Crystals of three elements and their net spin moment per atom and density of states near the Fermi level

We calculated the net spin moment per atom and density of states near the Fermi level of 8 crystals of three elements with TPSS, using Quantum ESPRESSO. The results are given in the table. The structures used here had been relaxed with PBE.

\begin{tabular}{lrrr}
\hline
crystal & structure & net moment per atom (μB) & DOS within 0.2 eV of the Fermi level (states/eV per atom) \\
\hline
MnCo2Ni & Pmma & 1.694 & 1.131 \\
FeNiPt2 & P4/mmm & 1.233 & 0.686 \\
MnCd2Rh & Heusler & 1.006 & 0.641 \\
FeCoP & Amm2 & 0.708 & 0.396 \\
FeIrP & Amm2 & 0.694 & 0.254 \\
Fe3CoB4 & Pm & 0.477 & 0.632 \\
CoNi3B2 & Fmm2 & 0.195 & 0.658 \\
CoPd3B2 & Fmm2 & 0.001 & 0.698 \\
\hline
\end{tabular}

MnCo2Ni has the largest net spin moment per atom, at 1.694 μB, and CoPd3B2 the smallest, at 0.001 μB. In this set, the density of states near the Fermi level does not follow the net spin moment per atom in any clear way.